This brief covers 13 crystals that contain oxygen. For each, it gives minimum direct gap, effective electron mass and formation energy. The values come from PBEsol calculations run in the unnamed plane-wave code.

| crystal | minimum direct gap (eV) | electron mass (mₑ) | formation energy (eV/atom) |
|---|---|---|---|
| Rb2PbO3 (Cmcm) | 1.344 | 0.422 | −1.243 |
| SnO2 (Pbcn) | 1.260 | 0.173 | −1.725 |
| Cu4SeO (P-43m) | 1.113 | 0.507 | −0.093 |
| Al2Ga2GeO8 (C2/m) | 3.084 | 0.320 | −2.313 |
| Li2BiAsO6 (R3) | 1.837 | 0.479 | −1.437 |
| SrSc2ZrO6 (R32) | 3.135 | 0.686 | −3.307 |
| Zr2Hf2TiO10 (R-3m) | 2.093 | 2.965 | −3.353 |
| MgZn7O8 (Amm2) | 0.861 | 0.159 | −1.610 |
| GaInAg2O4 (C2/m) | 0.806 | 0.302 | −1.159 |
| ZrGeO4 (Cmmm) | 1.364 | 0.368 | −2.518 |
| Ca2ZnCdO4 (Pmm2) | 2.506 | 0.291 | −2.101 |
| Si3CO8 (R3m) | 5.088 | 0.607 | −2.242 |
| Ta2O5 (I4/mmm) | 1.638 | 0.393 | −2.730 |

At the top of the minimum direct gap range is Si3CO8, with 5.088 eV. At the bottom is GaInAg2O4, with 0.806 eV. Sorting by formation energy roughly reverses the order by minimum direct gap. The crystals with a higher formation energy mostly show a smaller minimum direct gap. Not every pair fits. For Si3CO8, the formation energy is −2.242 eV/atom, higher than the −3.353 eV/atom of Zr2Hf2TiO10. Its minimum direct gap of 5.088 eV is larger than the 2.093 eV of Zr2Hf2TiO10. Ca2ZnCdO4 and ZrGeO4 form another exception. Ca2ZnCdO4 has the higher formation energy, at −2.101 eV/atom against −2.518 eV/atom. Yet its minimum direct gap is larger, at 2.506 eV against 1.364 eV.